We calculated band gap and effective electron mass for 12 crystals that contain zinc with LDA, running SIESTA 5.4.2. The values follow. The crystal structures were relaxed beforehand with PBE.

```
crystal     structure  band gap (eV)  electron mass (mₑ)
MgZn7O8            Pm          1.060                0.18
Mg2Zn2CdO5        R3m          0.649                0.21
Zn3SiO5        P4/nmm          1.826                0.28
NaZnHCl2         Pmmm          2.158                0.73
LiZnN           P-43m          0.795                0.14
Zn3CdO4         P-4m2          0.329                0.08
MgZn3O4          P3m1          1.249                0.20
Ba2ZnHgO4          P2          1.573                0.68
ZnSi2SnO7          C2          2.836                0.38
Zn4Si3GeN8         P1          2.840                0.30
Zn4CdS5         I-4m2          1.676                0.15
HfZnF6          Fm-3m          6.436                0.55
```

Effective electron mass and band gap tend to rise together in this table. An exception is Mg2Zn2CdO5. Its effective electron mass, 0.21 mₑ, is larger than that of Zn4CdS5, 0.15 mₑ, but its band gap, 0.649 eV, is smaller than the 1.676 eV of Zn4CdS5. The largest band gap is that of HfZnF6, at 6.436 eV, and the smallest is that of Zn3CdO4, at 0.329 eV.